This table holds density, shear modulus, elastic constant C12 and elastic constant C13 for 9 crystals that contain bromine. The values come from rev-vdW-DF2 calculations run in VASP.

```
crystal            density (g/cm³)  shear modulus (GPa)  C12 (GPa)  C13 (GPa)
HgBr (I4/mmm)                7.618                    7         18      15.77
La2GeBr2 (R-3m)              5.104                   14         19      12.88
SnBr2 (CdI2 type)            4.536                    7         11      10.73
NiBr2 (CdI2 type)            5.217                   15         25      10.70
CoBr2 (CdI2 type)            5.106                   11         25       9.92
NiBr2 (R-3m)                 5.199                   15         25       9.56
CdIBr (P3m1)                 5.418                    9         17       9.54
MnBr2 (R-3m)                 4.484                   11         19       9.27
TiPbBr6 (P312)               4.653                    4         13       2.79
```

There is a tendency for the shear modulus to be higher in crystals whose elastic constant C12 is higher. CoBr2 and La2GeBr2 go against this. The elastic constant C12 is 25 GPa for CoBr2 and 19 GPa for La2GeBr2, while the shear modulus is 11 GPa for CoBr2 and 14 GPa for La2GeBr2, so CoBr2 has the lower shear modulus despite its higher elastic constant C12.